Calculated volume per atom and band gap of crystals with the spinel structure that contain oxygen

We collect here the volume per atom and band gap of 7 crystals with the spinel structure that contain oxygen. PBEsol calculations in Quantum ESPRESSO 7.5 provide every value.

\begin{tabular}{lrr}
\hline
crystal & volume per atom (Å³) & band gap (eV) \\
\hline
Ag2MoO4 & 13.98 & 1.82 \\
Mg2TiO4 & 10.52 & 4.54 \\
Ga2FeO4 & 10.49 & 0.00 \\
Zn2GeO4 & 10.35 & 1.47 \\
AlCo2O4 & 9.65 & 0.00 \\
ZnCr2O4 & 10.23 & 0.81 \\
CaCo2O4 & 10.52 & 1.00 \\
\hline
\end{tabular}

Crystals with a larger band gap tend to have a larger volume per atom as well. Compare ZnCr2O4 with Ga2FeO4: the band gap of ZnCr2O4, 0.81 eV, exceeds that of Ga2FeO4, 0.00 eV, yet the volume per atom of ZnCr2O4, 10.23 Å³, is smaller than the 10.49 Å³ of Ga2FeO4. AlCo2O4 has the smallest volume per atom of the set and Ag2MoO4 the largest, with 9.65 Å³ and 13.98 Å³.